# Films with (100) faces and their calculated ionisation energy and band gap

The following table reports calculated values of the ionisation energy and band gap for 12 films with (100) faces, obtained at the PBE+D3(BJ) level in SIESTA. All crystals were first relaxed at the PBEsol level, and these structures were then used throughout.

```
crystal	crystal structure	film	ionisation energy (eV)	band gap (eV)
AlGa2As3(100)	Imm2	4.0 Å	5.269	1.749
RbGeCl3(100)	P2_1/m	16.4 Å	5.678	3.767
MgZn3S4(100)	Pmn2_1	3.8 Å	6.221	3.711
MgCd4Se5(100)	I-4m2	6.4 Å	5.529	1.818
Cs3I2Br(100)	Cmmm	9.4 Å	4.505	3.579
BaLa2Cl8(100)	C2/m	8.4 Å	7.216	3.968
Mg3TeSeS(100)	Imm2	10.7 Å	5.442	2.255
GeSnO4(100)	Cmmm	6.5 Å	7.995	1.122
AlIn2P3(100)	Imm2	8.1 Å	5.259	1.426
Ba2CaB2O6(100)	C2/m	4.2 Å	3.193	2.528
GeO2(100)	rutile	13.3 Å	8.130	1.808
SiGeN2O(100)	P2_1	19.2 Å	6.740	3.024
```

The band gaps do not follow the ionisation energies in any recognisable way across these crystals. Averaged over the 4 crystals that contain germanium, the ionisation energy is 7.136 eV, while the other crystals average 5.329 eV.